## Volume per atom and density of crystals that contain arsenic

For 13 crystals that contain arsenic, the table gives volume per atom and density. The values come from vdW-DF-C09 calculations that I run in SIESTA.

```
crystal      structure  volume per atom (Å³)  density (g/cm³)
CdSiAsCl          P3m1                25.166            4.138
In8SbAs2P5         R3m                27.718            5.036
In7As3P4           R3m                27.233            5.019
Ga5SbAs4           R3m                24.560            5.207
Ga2In4Sb5As       P3m1                32.220            5.508
LiFeAs2O7           C2                11.770            4.163
Ag3AsSe4         I-42m                26.536            5.588
InB7As3P5           Cm                14.167            4.176
GeSbAsSe4          R3m                23.579            5.888
In3Sb2As          Imm2                32.895            5.577
Zn3SbAs          Pm-3m                22.013            5.926
LiAlAs2O7           C2                11.011            4.055
GaIn3As2N2         R3m                20.665            5.947
```

I see no clear relation between the density and the volume per atom in this table. I use density equals mean atomic mass over volume per atom, with the mass in u, the volume in Å³ and a factor of 1.6605 to reach g/cm³.